# Elastic constant C13, maximum zone-centre phonon frequency without LO shift and shear modulus of crystals that contain oxygen, a worked exercise

The elastic constant C13, maximum zone-centre phonon frequency without LO shift and shear modulus of 14 crystals that contain oxygen appear in the table that follows. They come from calculations with rVV10, carried out in the unnamed code. We cannot tell from such calculations whether every crystal here can be made, and some are known only on paper.

```
crystal    structure  C13 (GPa)  max. phonon at Γ, no LO shift (cm⁻¹)  shear modulus (GPa)
WO2              R3m       15.5                                693.98                 62.7
W2MoO6          P3m1       15.3                                697.18                 60.9
SiO2       CdI2 type        8.9                                806.95                 55.1
Ga2Fe2O5       P-3m1       63.8                                618.57                 44.3
TiSnPb2O6       P4mm       67.4                                787.13                 36.0
La2MnCdO6        R-3       86.0                                635.27                 35.3
SnO           P4/nmm       16.4                                429.18                 22.2
GeSnO2        P4/nmm       14.4                                505.71                 20.0
BaSnO2          P4mm       43.1                                314.85                 18.7
CuGeO2        P4/nmm       25.1                                597.34                 18.0
PtTeO           P3m1       69.6                                285.49                 15.7
HfZnGe2O5       P3m1       18.9                                541.59                 15.3
ZnGe2SnO5       P3m1       20.7                                535.12                 13.6
PbO           P4/nmm       19.4                                386.43                 12.5
```

No crystal in the table exceeds the maximum zone-centre phonon frequency without LO shift of SiO2, which is 806.95 cm⁻¹, and none falls below that of PtTeO, which is 285.49 cm⁻¹. The shear modulus and the maximum zone-centre phonon frequency without LO shift broadly rise together: the crystals with a higher shear modulus are, for the most part, those with a higher maximum zone-centre phonon frequency without LO shift. This does not hold for every pair. Although the shear modulus of BaSnO2 (18.7 GPa) is higher than that of ZnGe2SnO5 (13.6 GPa), the maximum zone-centre phonon frequency without LO shift of BaSnO2 is lower: 314.85 cm⁻¹ against 535.12 cm⁻¹. A further case runs against the trend. For SnO the shear modulus is 22.2 GPa and for CuGeO2 it is 18.0 GPa, so SnO has the higher shear modulus. Even so, the maximum zone-centre phonon frequency without LO shift of SnO, 429.18 cm⁻¹, is lower than the 597.34 cm⁻¹ of CuGeO2.